Each of the 11 crystals that contain lanthanum in the table was calculated with PET-OMat-S in UPET, and the rows give the resulting mean nearest-neighbour distance and elastic constant C11.

| crystal | structure | mean nearest-neighbour distance (Å) | C11 (GPa) |
|---|---|---|---|
| LaP | rock salt | 3.0261 | 154.89 |
| LaHf3Bi5 | P-62m | 2.8923 | 42.32 |
| LaLuS3 | P3m1 | 2.7520 | 86.52 |
| LaGdCo4 | F-43m | 2.6951 | 104.71 |
| La2Zn3Ni4Ge3 | P6/mmm | 2.6302 | 145.56 |
| La4TiAs4C | P-6m2 | 2.5099 | 77.06 |
| La2O3 | P-4m2 | 2.4209 | 154.32 |
| Sr2LaFeO6 | R-3 | 2.0873 | 154.59 |
| La2MnCoO6 | Fm-3m | 2.0815 | 242.77 |
| La2AlGaO6 | P4/mmm | 2.0705 | 312.11 |
| La2AlFeO6 | P4/mmm | 2.0637 | 253.87 |

The mean nearest-neighbour distance spans from 2.0637 Å for La2AlFeO6 to 3.0261 Å for LaP. The mean nearest-neighbour distance and the elastic constant C11 move mostly in opposite directions: a larger mean nearest-neighbour distance usually goes with a lower elastic constant C11. The mean nearest-neighbour distance of LaP is larger than that of La4TiAs4C, 3.0261 Å compared with 2.5099 Å, and still its elastic constant C11 is higher: 154.89 GPa for LaP, 77.06 GPa for La4TiAs4C. Sr2LaFeO6 and La2AlGaO6 sit almost level in mean nearest-neighbour distance (2.0873 Å and 2.0705 Å), while their elastic constant C11 values, 154.59 GPa and 312.11 GPa, are well apart.